**Electron affinity, mean nearest-neighbour distance, band gap and surface energy of films that contain tin**

We calculate the electron affinity, mean nearest-neighbour distance, band gap and surface energy of 12 films that contain tin with r2SCAN in VASP and collect the values in the table below.

| crystal | crystal structure | film | electron affinity (eV) | mean nearest-neighbour distance (Å) | band gap (eV) | surface energy (J/m²) |
|---|---|---|---|---|---|---|
| Sn2Pb3S5(010) | C2/m | 5.8 Å | 2.69 | 2.603 | 1.850 | 0.1 |
| Sn4PbSe5(110) | I4/mmm | 12.0 Å | 3.41 | 2.772 | 0.823 | 0.1 |
| HfNiSn(110) | half-Heusler | 4.3 Å | 3.78 | 2.464 | 0.481 | 1.9 |
| Sn3TeSeS(11-20) | P3m1 | 6.4 Å | 3.97 | 2.669 | 0.596 | 0.3 |
| GeSnTe2(010) | Cm | 8.6 Å | 3.99 | 2.827 | 0.870 | 0.2 |
| GeSnTeSe(11-20) | R3m | 8.4 Å | 4.00 | 2.692 | 0.954 | 0.2 |
| SnS2(110) | I-42d | 7.8 Å | 4.75 | 2.339 | 2.029 | 0.6 |
| Cu2SnS3(010) | Cc | 17.5 Å | 4.77 | 2.297 | 0.241 | 0.5 |
| SnO2(001) | Fd-3m | 9.0 Å | 4.91 | 2.071 | 1.609 | 1.0 |
| SnSeS(110) | Imma | 8.0 Å | 5.05 | 2.562 | 0.999 | 0.3 |
| SnSiO4(010) | Cmmm | 12.9 Å | 5.37 | 1.844 | 2.191 | 1.4 |
| HfSnO4(100) | Cmmm | 13.5 Å | 5.76 | 2.020 | 2.002 | 1.2 |

The mean nearest-neighbour distance peaks at 2.827 Å for GeSnTe2(010) and bottoms out at 1.844 Å for SnSiO4(010). The mean nearest-neighbour distance and the surface energy largely move in opposite directions. HfNiSn(110) and SnO2(001) go against this tendency: HfNiSn(110) has the larger mean nearest-neighbour distance (2.464 Å against 2.071 Å), yet its surface energy is higher (1.9 J/m² against 1.0 J/m²).